Crystals of space group Pm that contain silicon compared by lattice parameter b and lattice parameter a

The table collects calculated lattice parameter b and lattice parameter a for 10 crystals of space group Pm that contain silicon. The method was PW91, and the program SIESTA 5.4.2.

| crystal | b (Å) | a (Å) |
|---|---|---|
| Ni2Ru2Si3Ge | 3.061 | 5.61 |
| Ni2Pd2Si3Ge | 3.427 | 5.54 |
| Ni2PdPtSi4 | 3.462 | 5.41 |
| Mo2SiGe3 | 3.463 | 6.37 |
| Ni2Ir2Si3Ge | 3.476 | 5.33 |
| PtIr3Si2Ge2 | 3.556 | 5.60 |
| Pd2PtIrSi2Ge2 | 3.594 | 5.73 |
| Pd3PtSi2Ge2 | 3.597 | 5.74 |
| NiPt3Si3Ge | 3.597 | 5.58 |
| TiNi2IrSi4 | 3.789 | 5.12 |

No crystal in the table exceeds Mo2SiGe3 in lattice parameter a, which reaches 6.37 Å there, and none falls below TiNi2IrSi4, at 5.12 Å. The lattice parameter b and the lattice parameter a of these crystals do not appear to be related in any clear way. Averaged over the 6 crystals that contain nickel, the lattice parameter a is 5.43 Å. Over the remaining crystals it is 5.86 Å.